**Crystals of space group Pc and their calculated net spin moments per atom**

The table below lists the net spin moments per atom of 11 crystals of space group Pc, calculated with r2SCAN in VASP 6.6.1. Prior to these calculations, the crystal structures were relaxed with PBE+U. The mean atomic mass listed in the table is not a result of the calculations but follows directly from the chemical formula.

| crystal | net moment per atom (μB) | mean atomic mass (u) |
|---|---|---|
| Fe3NiO6 | 0.00 | 32 |
| LiFe2OF5 | 0.00 | 26 |
| LiNiGe3O8 | 0.00 | 32 |
| CoAg2GeO4 | 0.00 | 51 |
| CoAg2SnO4 | 0.00 | 57 |
| Mg3CrB2O8 | 0.14 | 20 |
| K6TiMnO7 | 0.20 | 30 |
| NaCrSi3O8 | 0.23 | 22 |
| CoAg2SiO4 | 0.38 | 46 |
| MnAu2SiO4 | 0.62 | 68 |
| Na2CoNiO4 | 0.88 | 28 |

Separating the 3 crystals that contain silicon from the remainder gives mean values of the net spin moment per atom of 0.41 μB and 0.15 μB, respectively. The net spin moment per atom does not appear to follow the mean atomic mass in any consistent way across this set of crystals.